### Computed volume per atom and formation energy for a set of crystals of three elements

Here the calculated volume per atom and formation energy are shown for 8 crystals of three elements. The values come from PBE calculations carried out in VASP. No calculation is involved in the mean atomic mass, which is obtained from the formula.

```
crystal,structure,volume per atom (Å³),mean atomic mass (u),formation energy (eV/atom)
Co3Cu2Si,P4_332,11.9,55.33,0.013
Pr2Mn3Ge,Ama2,19.4,86.54,-0.040
CaCdSn2,P4/mmm,26.2,97.48,-0.363
LaCo2B,P6_222,14.2,66.90,-0.195
HoNi2Sn2,P4/nmm,19.3,103.95,-0.468
LaAl8Ni4,I4/mmm,14.9,45.35,-0.560
Ni21Pb2B6,Fm-3m,10.4,59.03,-0.185
La2CoNi2,Cmce,19.0,90.83,-0.242
```

Of the crystals in the table, CaCdSn2 has the largest volume per atom, at 26.2 Å³, and Ni21Pb2B6 has the smallest, at 10.4 Å³. As a general tendency, the mean atomic mass and the volume per atom rise together: crystals whose mean atomic mass is higher usually have a larger volume per atom. One exception is Ni21Pb2B6 compared with LaAl8Ni4: its mean atomic mass is higher, 59.03 u against 45.35 u, but its volume per atom of 10.4 Å³ is smaller than the 14.9 Å³ of LaAl8Ni4.